For 10 crystals that contain tin we computed the volume per atom and density at the PET-MAD-S 1.6 level in UPET. The results are given in the following table. The mean atomic mass in the table comes straight from the formula, not from the calculations.

\begin{tabular}{lrrr}
\hline
crystal & mean atomic mass (u) & volume per atom (Å³) & density (g/cm³) \\
\hline
Si6SnPb9 (P3m1) & 134.5 & 32.37 & 6.9 \\
SnPbSeS (P3m1) & 109.2 & 28.51 & 6.4 \\
ZnSnP2 (I-42d) & 61.5 & 22.67 & 4.5 \\
RhSn (NiAs type) & 110.8 & 19.01 & 9.7 \\
Sc2Ni2Sn (P4/mbm) & 65.2 & 16.82 & 6.4 \\
Li3ZnSn (R3m) & 41.0 & 16.69 & 4.1 \\
TiSnC2 (P-4m2) & 47.6 & 14.63 & 5.4 \\
Si2SnO6 (C2) & 30.1 & 14.26 & 3.5 \\
SnC3 (P-4m2) & 38.7 & 10.20 & 6.3 \\
Si2GeSnO8 (Imm2) & 31.3 & 9.26 & 5.6 \\
\hline
\end{tabular}

On the whole, the density goes up with the mean atomic mass: where the mean atomic mass is higher, the density is mostly higher too. One exception is ZnSnP2 compared with SnC3: ZnSnP2 has the higher mean atomic mass of the two (61.5 u against 38.7 u), yet its density is lower (4.5 g/cm³ against 6.3 g/cm³). A volume per atom of 22.67 Å³, against 10.20 Å³ for SnC3, is what makes ZnSnP2 the less dense crystal, despite its heavier atoms. Likewise, Li3ZnSn has a higher mean atomic mass than Si2GeSnO8 (41.0 u vs. 31.3 u) but a density that is lower (4.1 g/cm³ vs. 5.6 g/cm³). Li3ZnSn is the less dense of the two even though its atoms are heavier. The reason is that they take up more room, with a volume per atom of 16.69 Å³ against 9.26 Å³ for Si2GeSnO8. Of all the crystals listed, RhSn has the highest density at 9.7 g/cm³, while Si2SnO6 has the lowest at 3.5 g/cm³.